## Results for crystals that contain silicon: band gap and volume per atom

We calculated band gap and volume per atom for 9 crystals that contain silicon with PBE0 in VASP, and the results are collected in the table below.

| crystal | structure | band gap (eV) | volume per atom (Å³) |
|---|---|---|---|
| AlSiCN | P3m1 | 5.2 | 10.3 |
| Si3N4 | P6_3/m | 6.6 | 10.3 |
| Al2InSi3C3N3 | P31m | 4.8 | 11.0 |
| AlIn2Si3C3N3 | P31m | 4.1 | 11.7 |
| InSiCN | P3m1 | 3.4 | 12.5 |
| SrGaSiH | P3m1 | 1.6 | 18.7 |
| CdCuAgSiSe4 | I-4 | 2.1 | 24.2 |
| LiCdAgSiSe4 | I-4 | 2.8 | 24.8 |
| CdAgAuSiSe4 | I-4 | 1.6 | 25.5 |

The 3 crystals that contain selenium have a mean volume per atom of 24.8 Å³, against 12.4 Å³ for the rest. In most cases a larger band gap goes along with a smaller volume per atom. The trend breaks for LiCdAgSiSe4 and SrGaSiH. With 2.8 eV against 1.6 eV, the band gap of LiCdAgSiSe4 is larger, while its volume per atom of 24.8 Å³ is larger than the 18.7 Å³ of SrGaSiH.